Comparing crystals of space group I4/mmm that contain bismuth by volume per atom and density

Using PBE in VASP, we calculated the volume per atom and density of 6 crystals of space group I4/mmm that contain bismuth, and the results are collected in the table below. The figure for mean atomic mass is no product of the calculations: the formula fixes it.

```
crystal    mean atomic mass (u)  volume per atom (Å³)  density (g/cm³)
ReBi2                    201.39                  25.8             12.9
Ir3Bi                    196.41                  17.0             19.1
PdBi2                    174.79                  25.7             11.3
Si3Bi2Te2                108.20                  29.2              6.1
BiSe4                    104.97                  27.6              6.3
Si2Bi2S                  101.24                  24.1              7.0
```

The density and the volume per atom pull in opposite directions for most of these crystals, a higher density generally coming with a smaller volume per atom. The comparison of ReBi2 with Si2Bi2S goes against the trend. With 12.9 g/cm³ to 7.0 g/cm³, ReBi2 has the higher density, but with 25.8 Å³ to 24.1 Å³, its volume per atom is the larger of the two.

The mean atomic mass explains why ReBi2 beats Si2Bi2S on density despite its larger volume per atom. At 201.39 u against 101.24 u, the heavier atoms more than make up for the room they occupy. No crystal in the table has a volume per atom above that of Si3Bi2Te2, which comes to 29.2 Å³, and none falls below that of Ir3Bi, at 17.0 Å³.